# Point defects in crystals that contain carbon: distance to the site's neighbours and change in volume per atom

The values in the table are computed ones: the distance to the site's neighbours and change in volume per atom of 11 point defects in crystals that contain carbon, from PET-OMat-S+D3(BJ) runs in UPET.

```
crystal,crystal structure,defect,mean distance to neighbours (Å),change in volume (%)
SnC,P6_3mc,"25% V, +0.8% biaxial strain in the (0001) plane",2.06,-5.27
Nb3VC2,P3m1,25% N,2.17,-0.68
Zr3Si5C8,P-4,"P-doped, cell of 32 atoms",1.86,-0.58
Mg2C,antifluorite,"Ge-doped, cell of 48 atoms",2.18,-0.57
Si4SnC5,P3m1,"N-doped, cell of 30 atoms",1.94,-0.56
LiC,Immm,"N-doped, −1.5% biaxial strain in the (100) plane, cell of 32 atoms",1.19,-0.37
Si3GeC4,P-43m,"Li-doped, cell of 32 atoms",2.07,0.36
GeC7,P-43m,"Sn-doped, cell of 64 atoms",1.94,1.45
ZnCN2,I-42d,"Hg-doped, cell of 48 atoms",2.29,2.31
K2PtC2,P-3m1,16.7% B,1.40,2.55
Si7SnC8,Cm,"In-doped, cell of 32 atoms",2.14,3.16
```

The distance to the site's neighbours spans the range from 1.19 Å for N-doped LiC to 2.29 Å for Hg-doped ZnCN2. For this set of crystals there is no obvious connection between the change in volume per atom and the distance to the site's neighbours.